**Formation energy, band gap and effective hole mass of crystals that contain indium**

This table gives formation energy, band gap and effective hole mass for 14 crystals that contain indium, all values calculated with PBEsol in VASP.

```json
[
  {"crystal": "Al5InSb6 (Pmm2)", "formation energy (eV/atom)": -0.10, "band gap (eV)": 1.0, "hole mass (mₑ)": 0.17},
  {"crystal": "AlGaIn3P5 (Cm)", "formation energy (eV/atom)": -0.31, "band gap (eV)": 1.1, "hole mass (mₑ)": 0.19},
  {"crystal": "Al4GaIn5P10 (Pm)", "formation energy (eV/atom)": -0.34, "band gap (eV)": 1.2, "hole mass (mₑ)": 0.24},
  {"crystal": "ScGaIn4N6 (P3)", "formation energy (eV/atom)": -0.39, "band gap (eV)": 0.9, "hole mass (mₑ)": 0.45},
  {"crystal": "RbMgInP2 (P-4m2)", "formation energy (eV/atom)": -0.41, "band gap (eV)": 0.9, "hole mass (mₑ)": 0.72},
  {"crystal": "Al4GaIn7N12 (P3m1)", "formation energy (eV/atom)": -0.47, "band gap (eV)": 0.5, "hole mass (mₑ)": 0.21},
  {"crystal": "LiInTe2 (I4/mcm)", "formation energy (eV/atom)": -0.48, "band gap (eV)": 0.4, "hole mass (mₑ)": 0.41},
  {"crystal": "GaInHgS4 (P2)", "formation energy (eV/atom)": -0.52, "band gap (eV)": 1.3, "hole mass (mₑ)": 0.37},
  {"crystal": "ScAl2In3N6 (P2/m)", "formation energy (eV/atom)": -0.58, "band gap (eV)": 1.0, "hole mass (mₑ)": 0.50},
  {"crystal": "Sc2GaInB2N6 (C2)", "formation energy (eV/atom)": -0.74, "band gap (eV)": 1.6, "hole mass (mₑ)": 1.89},
  {"crystal": "K2GaInSe4 (I-42m)", "formation energy (eV/atom)": -0.90, "band gap (eV)": 1.9, "hole mass (mₑ)": 0.78},
  {"crystal": "LuScIn2N4 (P2/m)", "formation energy (eV/atom)": -0.91, "band gap (eV)": 1.7, "hole mass (mₑ)": 0.40},
  {"crystal": "TaInSn2O6 (Fm-3m)", "formation energy (eV/atom)": -1.79, "band gap (eV)": 1.9, "hole mass (mₑ)": 0.43},
  {"crystal": "ZrHfInTlO6 (Cm)", "formation energy (eV/atom)": -2.35, "band gap (eV)": 2.7, "hole mass (mₑ)": 1.80}
]
```

ZrHfInTlO6 has the largest band gap in the table, at 2.7 eV, and LiInTe2 the smallest, at 0.4 eV. A larger band gap tends to go with a lower formation energy. The tendency does not hold for AlGaIn3P5 and LiInTe2: the band gap of AlGaIn3P5 is larger (1.1 eV against 0.4 eV), while its formation energy is higher (-0.31 eV/atom against -0.48 eV/atom). The tendency likewise fails for Al5InSb6 and Al4GaIn7N12, since Al5InSb6 combines the larger band gap, 1.0 eV against 0.5 eV, with a higher formation energy, -0.10 eV/atom against -0.47 eV/atom.

With PBEsol, calculated band gaps usually come out smaller than measured ones. Whether each of these crystals can be made is not shown by such calculations. Some of them exist only on paper.